Films with (100) faces: calculated ionisation energy, band gap and electron affinity

We calculated the ionisation energy, band gap and electron affinity of 8 films with (100) faces with PBEsol in SIESTA, and the table collects the results. The structures used here had first been relaxed with PBE.

```
crystal           crystal structure    film  ionisation energy (eV)  band gap (eV)  electron affinity (eV)
ZnSnO3(100)                    C2/m  12.6 Å                   6.168            0.5                   5.716
Si2C(100)                      Imm2   6.5 Å                   5.102            0.3                   4.819
SrSnO3(100)                    Pnma   8.7 Å                   5.827            1.2                   4.591
Al2GaIn2Sb5(100)               Imm2   6.8 Å                   4.711            0.3                   4.437
GaInAs2(100)                     C2  21.1 Å                   4.853            0.4                   4.436
SiGeO4(100)                    P2_1   4.4 Å                   8.271            3.9                   4.366
In2TeS(100)                  Pmn2_1   8.5 Å                   5.223            1.1                   4.111
MgZn4Te4Se(100)                Imm2   6.5 Å                   5.260            1.6                   3.641
```

Of all entries, SiGeO4(100) has the highest ionisation energy (8.271 eV) and Al2GaIn2Sb5(100) has the lowest (4.711 eV). Crystals with a higher ionisation energy mostly have a larger band gap as well. ZnSnO3(100) and MgZn4Te4Se(100) go against this tendency: ZnSnO3(100) has the higher ionisation energy (6.168 eV against 5.260 eV), yet its band gap, 0.5 eV, is smaller than that of MgZn4Te4Se(100), 1.6 eV. Averaged over the 3 crystals that contain oxygen, the ionisation energy is 6.755 eV. For the remaining crystals the mean is 5.030 eV.